Calculations with PBE, performed in CP2K 2026.2, provide the distance to the site's neighbours and change in volume per atom of the 11 point defects in crystals that contain lead gathered in the following table.

| crystal | crystal structure | defect | mean distance to neighbours (Å) | change in volume (%) |
|---|---|---|---|---|
| NbPbS2 | P6_3/mmc | 6.25% Se | 2.61 | 1.0 |
| Sr3PbO | Pm-3m | F-doped, cell of 35 atoms | 2.75 | 1.2 |
| Cd2Pb2Se3S | Pm | 12.5% Ga | 2.83 | −0.6 |
| SnPb4Se5 | R-3m | 8.33% Sb | 2.98 | −0.4 |
| PbSe | rock salt | 12.5% Ag | 2.99 | −3.9 |
| SnPbSe2 | R-3m | In-doped, cell of 28 atoms | 3.05 | −0.9 |
| PdPb2 | I4/mcm | Au-doped, cell of 24 atoms | 3.08 | 1.3 |
| SnPb3S4 | P4/mmm | 6.25% Bi | 3.11 | 1.6 |
| Zr3Hf2Pb | P-6m2 | 16.7% Ti | 3.14 | −2.1 |
| PbTe | rock salt | Br-doped, cell of 32 atoms | 3.37 | 0.2 |
| CsPb2Br5 | I4/mcm | K-doped, cell of 32 atoms | 3.76 | −2.0 |

Among these crystals, SnPb3S4 with 6.25% Bi has the largest change in volume per atom, at 1.6 %, while PbSe with 12.5% Ag has the smallest, at −3.9 %. Knowing the distance to the site's neighbours of a crystal in this set says little about its change in volume per atom.